## Maximum shift of a host atom, outward shift of the neighbours and defect formation energy of point defects in crystals that contain germanium

The maximum shift of a host atom, outward shift of the neighbours and defect formation energy of 7 point defects in crystals that contain germanium were calculated with PET-OMAD-S. The program was UPET 0.3.1. The results are in the table.

```
crystal	crystal structure	defect	max. shift of a host atom (Å)	mean outward shift of neighbours (Å)	defect formation energy (eV)
Ge2Sb4Te5Se3	–	Sb vacancy (site 2 of 4), sheet, cell of 27 atoms	0.5	-0.21	0.6
Si3Ge2SnC2	P3m1	Ge vacancy (site 1 of 2), cell of 31 atoms	0.5	-0.37	1.6
Ge3C	P3m1	C-on-Ge antisite (next to 3 C), cell of 36 atoms	0.5	-0.49	4.9
Ge4TeSe3	R3m	Te vacancy, cell of 31 atoms	0.5	-0.19	1.6
Pt4Si3Ge	Pm	Pt vacancy (site 3 of 4), cell of 31 atoms	0.3	-0.09	1.8
SiGe7	Amm2	Ge-on-Si antisite, cell of 32 atoms	0.0	0.04	0.0
SiGe	R3m	Ge-on-Si antisite (next to 1 Ge and 3 Si), +2.4% biaxial strain in the (0001) plane, cell of 32 atoms	0.0	0.04	-0.1
```

Sort the crystals by maximum shift of a host atom. The outward shift of the neighbours then mostly falls. So a larger maximum shift of a host atom tends to mean a smaller outward shift of the neighbours. Split the table in two. The 4 crystals that contain silicon have a mean outward shift of the neighbours of -0.10 Å. The rest have -0.30 Å.